**Data memo: density, minimum optical phonon frequency and maximum zone-centre phonon frequency without LO shift of crystals of space group P4mm that contain oxygen**

Below are calculated values of density, minimum optical phonon frequency and maximum zone-centre phonon frequency without LO shift for 11 crystals of space group P4mm that contain oxygen. All calculations used SevenNet-l3i5 in SevenNet 0.13.0.

```json
[
  {"crystal": "ZrTiSn2O6", "density (g/cm³)": 5.44, "min. optical phonon at Γ (cm⁻¹)": -91.2, "max. phonon at Γ, no LO shift (cm⁻¹)": 780.35},
  {"crystal": "CaZr2PbO6", "density (g/cm³)": 5.82, "min. optical phonon at Γ (cm⁻¹)": -40.1, "max. phonon at Γ, no LO shift (cm⁻¹)": 749.99},
  {"crystal": "MgTiO3", "density (g/cm³)": 3.10, "min. optical phonon at Γ (cm⁻¹)": 101.3, "max. phonon at Γ, no LO shift (cm⁻¹)": 821.76},
  {"crystal": "CaTaNO2", "density (g/cm³)": 6.55, "min. optical phonon at Γ (cm⁻¹)": 82.3, "max. phonon at Γ, no LO shift (cm⁻¹)": 759.88},
  {"crystal": "SrTaNO2", "density (g/cm³)": 7.62, "min. optical phonon at Γ (cm⁻¹)": 94.4, "max. phonon at Γ, no LO shift (cm⁻¹)": 697.51},
  {"crystal": "BaTaNO2", "density (g/cm³)": 8.36, "min. optical phonon at Γ (cm⁻¹)": 118.9, "max. phonon at Γ, no LO shift (cm⁻¹)": 663.93},
  {"crystal": "HfTiRu2O8", "density (g/cm³)": 7.75, "min. optical phonon at Γ (cm⁻¹)": -195.8, "max. phonon at Γ, no LO shift (cm⁻¹)": 680.93},
  {"crystal": "Mg2TiSnO6", "density (g/cm³)": 3.80, "min. optical phonon at Γ (cm⁻¹)": -104.6, "max. phonon at Γ, no LO shift (cm⁻¹)": 828.91},
  {"crystal": "TaNb2VO10", "density (g/cm³)": 3.68, "min. optical phonon at Γ (cm⁻¹)": -192.6, "max. phonon at Γ, no LO shift (cm⁻¹)": 972.65},
  {"crystal": "Mg2ZnCdO4", "density (g/cm³)": 5.45, "min. optical phonon at Γ (cm⁻¹)": 83.3, "max. phonon at Γ, no LO shift (cm⁻¹)": 541.69},
  {"crystal": "MoTeO6", "density (g/cm³)": 4.64, "min. optical phonon at Γ (cm⁻¹)": -119.3, "max. phonon at Γ, no LO shift (cm⁻¹)": 833.62}
]
```

The extremes of density are 8.36 g/cm³ for BaTaNO2 and 3.10 g/cm³ for MgTiO3. Most crystals with a higher density show a lower maximum zone-centre phonon frequency without LO shift. SrTaNO2 departs from the tendency relative to Mg2ZnCdO4: a higher density (7.62 g/cm³ against 5.45 g/cm³) with a higher maximum zone-centre phonon frequency without LO shift (697.51 cm⁻¹ against 541.69 cm⁻¹). The comparison of MoTeO6 with MgTiO3 gives another exception. The values of density are 4.64 g/cm³ for MoTeO6 and 3.10 g/cm³ for MgTiO3, and those of maximum zone-centre phonon frequency without LO shift are 833.62 cm⁻¹ and 821.76 cm⁻¹. The density of MoTeO6 is thus higher, while its maximum zone-centre phonon frequency without LO shift is higher. Mean density: 7.51 g/cm³ for the 3 crystals that contain nitrogen, 4.96 g/cm³ for the rest.

Negative entries in the phonon frequency table represent imaginary frequencies. Where these occur, the structure is dynamically unstable as given.